Calculated shear modulus, Debye temperature and Poisson's ratio for crystals that contain oxygen

The table lists the shear modulus, Debye temperature and Poisson's ratio of 14 crystals that contain oxygen, as calculated with SevenNet-l3i5 in SevenNet 0.13.0.

| crystal | structure | shear modulus (GPa) | elastic Debye temperature (K) | Poisson's ratio |
|---|---|---|---|---|
| Ba2Bi2Se3O2 | C2/m | 15.8 | 172 | 0.267 |
| NaAgBi2O6 | R3 | 15.7 | 202 | 0.380 |
| GaBiO3 | C2/m | 18.7 | 217 | 0.415 |
| Na2PbO2 | I4/mmm | 18.3 | 232 | 0.249 |
| BaPt4O8 | R-3m | 32.7 | 262 | 0.278 |
| TaInS2O2 | Cmmm | 38.8 | 321 | 0.329 |
| ZrHfO4 | P2_1/m | 39.4 | 330 | 0.369 |
| HfTa3O8 | C2/m | 68.0 | 388 | 0.370 |
| Sr4MgCdSi4O14 | P-4 | 34.3 | 405 | 0.313 |
| RbKIn2B2P4H2O18 | P1 | 28.4 | 408 | 0.272 |
| Ti2S2O | P-6m2 | 41.9 | 447 | 0.327 |
| LuGa3O6 | R3 | 66.4 | 453 | 0.327 |
| Ca3Hf4SnO12 | Im-3 | 83.3 | 478 | 0.286 |
| Hf2SiGeO8 | Cmm2 | 116.2 | 589 | 0.270 |

The Debye temperature and the Poisson's ratio do not appear to be related in any clear way here. The highest Poisson's ratio in the table is found for GaBiO3 (0.415), the lowest for Na2PbO2 (0.249). The 3 crystals that contain bismuth have a mean Poisson's ratio of 0.354, the others one of 0.308.